**Calculated density of states near the Fermi level, surface energy and work function of films with (001) faces that contain tellurium**

This table gives the density of states near the Fermi level, surface energy and work function for 6 films with (001) faces that contain tellurium. The values come from calculations with PBEsol, done in Quantum ESPRESSO.

| crystal | crystal structure | film | DOS within 0.2 eV of the Fermi level (states/eV per atom) | surface energy (J/m²) | work function (eV) |
|---|---|---|---|---|---|
| MnTe2(001) | Pa-3 | 12.6 Å | 0.9 | 0.5 | 4.498 |
| Rh3Te4(001) | C2/m | 11.8 Å | 0.7 | 1.2 | 4.777 |
| LaTe(001) | rock salt | 12.8 Å | 0.7 | 0.5 | 2.971 |
| ReTe2(001) | Pa-3 | 9.8 Å | 0.6 | 0.7 | 4.583 |
| NiPt2Te3(001) | C2/m | 7.6 Å | 0.4 | 0.7 | 4.714 |
| IrTe2(001) | C2/m | 8.8 Å | 0.3 | 1.0 | 4.545 |

The work function is largest for Rh3Te4(001), with 4.777 eV. It is smallest for LaTe(001), with 2.971 eV. The table shows a link between the two properties. A higher surface energy mostly comes with a larger work function. IrTe2(001) and NiPt2Te3(001) go against this tendency. The surface energy of IrTe2(001) is higher, 1.0 J/m² against 0.7 J/m². Yet its work function is smaller, 4.545 eV against 4.714 eV.